For 11 elemental crystals we compute the density and volume per atom with r2SCAN, using VASP, and collect the results in the table below.

| crystal | density (g/cm³) | volume per atom (Å³) |
|---|---|---|
| Os (fcc) | 22.4 | 14.1 |
| Re (bcc) | 20.8 | 14.8 |
| Pd (Pm-3m) | 10.3 | 17.1 |
| Ag (fcc) | 10.4 | 17.3 |
| Ge (Pm-3m) | 6.3 | 19.2 |
| N (Pa-3) | 1.0 | 22.5 |
| Sb (R-3m) | 6.4 | 31.5 |
| Yb (Pm-3m) | 8.2 | 35.0 |
| Gd (fcc) | 7.4 | 35.1 |
| Rb (bcc) | 1.5 | 95.7 |
| Cs (fcc) | 1.8 | 124.2 |

The volume per atom spans a range from 14.1 Å³ for Os to 124.2 Å³ for Cs. As a rule, though not without exception, the crystals with the larger volume per atom show the lower density. One exception concerns Yb and Ge: Yb has the larger volume per atom, 35.0 Å³ compared with 19.2 Å³, but its density, 8.2 g/cm³, is higher than the 6.3 g/cm³ of Ge. The larger volume per atom of Yb would by itself make it less dense than Ge. Its heavier atoms reverse this: they average 173.05 u, while those of Ge average 72.63 u.